## Outward shift of the neighbours, maximum shift of a host atom and gap between filled and empty levels of point defects in crystals that contain magnesium

Take 9 point defects in crystals that contain magnesium. Their outward shift of the neighbours, maximum shift of a host atom and gap between filled and empty levels, as listed below, were obtained from r2SCAN calculations in VASP.

| crystal | crystal structure | defect | mean outward shift of neighbours (Å) | max. shift of a host atom (Å) | gap between filled and empty levels (eV) |
|---|---|---|---|---|---|
| Mg2SiO4 | spinel | Si vacancy, cell of 27 atoms | 0.660 | 0.701 | 3.34 |
| Mg2CdHgTe4 | Pm | Te-on-Hg antisite, cell of 32 atoms | 0.213 | 0.298 | 0.94 |
| Mg2ZnCdS4 | R3m | Mg vacancy (site 2 of 2), cell of 31 atoms | 0.075 | 0.099 | 0.00 |
| MgScGaO4 | Imma | O vacancy (next to 2 Ga, 1 Mg and 1 Sc), cell of 27 atoms | -0.012 | 0.691 | 2.79 |
| MgSnP2 | I-42d | Sn vacancy, cell of 31 atoms | -0.034 | 0.074 | 0.00 |
| MgCuP | Pnma | Cu vacancy, cell of 23 atoms | -0.040 | 0.142 | 0.00 |
| MgSiP2O8 | Amm2 | P vacancy (site 2 of 2), cell of 23 atoms | -0.055 | 0.431 | 0.62 |
| MgZn5O6 | P3m1 | O vacancy (site 1 of 6), cell of 35 atoms | -0.086 | 0.325 | 1.04 |
| SrMg2Bi2 | P-3m1 | Mg-on-Sr antisite, cell of 30 atoms | -0.132 | 0.133 | 0.67 |

- Now split the table. 4 crystals contain oxygen. Their mean gap between filled and empty levels is 1.95 eV. The others average 0.32 eV.
- Now compare the maximum shift of a host atom with the gap between filled and empty levels. Crystals whose maximum shift of a host atom is larger mostly have a larger gap between filled and empty levels too. This is a tendency, not a strict rule.
- Not every pair follows this. For the P vacancy in MgSiP2O8, the maximum shift of a host atom is 0.431 Å, above the 0.298 Å of the Te-on-Hg antisite in Mg2CdHgTe4. But the gap between filled and empty levels of the P vacancy in MgSiP2O8 is 0.62 eV, which is smaller than the 0.94 eV of the Te-on-Hg antisite in Mg2CdHgTe4.